Computed band gap and volume per atom of crystals that contain magnesium

The table below gives the band gap and volume per atom of 13 crystals that contain magnesium, all calculated with PBE in VASP 6.6.1. Band gaps calculated with PBE are usually smaller than measured ones. Calculated with PBE, volumes are usually slightly larger than measured, so the densities are slightly lower than measured.

```
crystal,structure,band gap (eV),volume per atom (Å³)
LiMg2,P6_3/mmc,0.000,21.674
Mg14InSb,P-6m2,0.000,22.962
BaMg2Al2,Cm,0.000,27.785
Mg14CdSb,P-6m2,0.000,22.733
Li2MgBi,P4/mmm,0.000,21.163
MgZrIr6Si4,P6/mmm,0.000,15.970
Mg2TlHgPt2Si2,P3m1,0.000,20.831
Mg2TiGeS6,R3,0.294,19.576
MgZnGeO4,C2/m,2.173,11.527
Mg2Zn2Ge3SnO12,R3,2.393,10.593
K2MgGeO4,F-43m,2.452,18.724
Mg3As2O8,P2_1/c,3.664,13.854
MgHf2O5,Cmcm,4.886,13.437
```

As a tendency, a larger volume per atom goes with a smaller band gap. Mg2TiGeS6 and MgZrIr6Si4 go against this. The volume per atom of Mg2TiGeS6 is larger (19.576 Å³ against 15.970 Å³), but its band gap is larger (0.294 eV against 0.000 eV). Of the crystals in the table, BaMg2Al2 has the largest volume per atom, 27.785 Å³, and Mg2Zn2Ge3SnO12 the smallest volume per atom, 10.593 Å³.